Calculations with r2SCAN, performed in VASP 6.6.1, provide the volume per atom, minimum direct gap and density of the 6 crystals of space group P2_1/m gathered in the following table. Note that the mean atomic mass is determined by the composition, not by the calculations.

```
crystal,mean atomic mass (u),volume per atom (Å³),minimum direct gap (eV),density (g/cm³)
KBrO3,33.40,18.227,4.768,3.0
SiGe3,61.49,22.056,0.252,4.6
In6Se7,95.52,26.409,0.177,6.0
BaTeO3,62.59,18.694,3.156,5.6
HfSnO4,60.20,11.561,3.601,8.6
TaNbO5,50.55,13.927,3.329,6.0
```

The volume per atom ranges from 11.561 Å³ for HfSnO4 to 26.409 Å³ for In6Se7. On the whole, the minimum direct gap is smaller where the volume per atom is larger, although the trend is not strict. Among the departures from this tendency is KBrO3. Its volume per atom of 18.227 Å³ exceeds the 11.561 Å³ of HfSnO4, whereas its minimum direct gap (4.768 eV) is larger than the 3.601 eV found for HfSnO4.